Calculations with HSE06 in VASP gave the formation energy and mean nearest-neighbour distance of 8 crystals that contain cadmium, which the table reports.

```
crystal,structure,formation energy (eV/atom),mean nearest-neighbour distance (Å)
Cd4Si3GeAs4P4,P1,-0.21,2.36
Cd2HgC3N6,C2/m,0.21,1.52
Cd2CuAg3I8,C2,-0.62,2.77
CdCu2GeS4,Aem2,-0.50,2.29
CdCu2SnSe2S2,Pc,-0.51,2.40
CdCN2,R-3m,0.05,1.52
CdCu2SnSe2S2,C2,-0.51,2.40
InCd2CuSe4,I-42m,-0.67,2.53
```

The formation energy and the mean nearest-neighbour distance tend to move in opposite directions: where the formation energy is higher, the mean nearest-neighbour distance is mostly smaller. The tendency does not hold for Cd4Si3GeAs4P4 compared with CdCu2GeS4. Although the formation energy of Cd4Si3GeAs4P4 is higher, at -0.21 eV/atom against -0.50 eV/atom, its mean nearest-neighbour distance of 2.36 Å is larger than the 2.29 Å of CdCu2GeS4. Splitting the table gives 5 crystals that contain copper, with a mean formation energy of -0.56 eV/atom. The other crystals average 0.02 eV/atom. In the table, the formation energy of Cd2HgC3N6 (0.21 eV/atom) is the highest, and that of InCd2CuSe4 (-0.67 eV/atom) the lowest.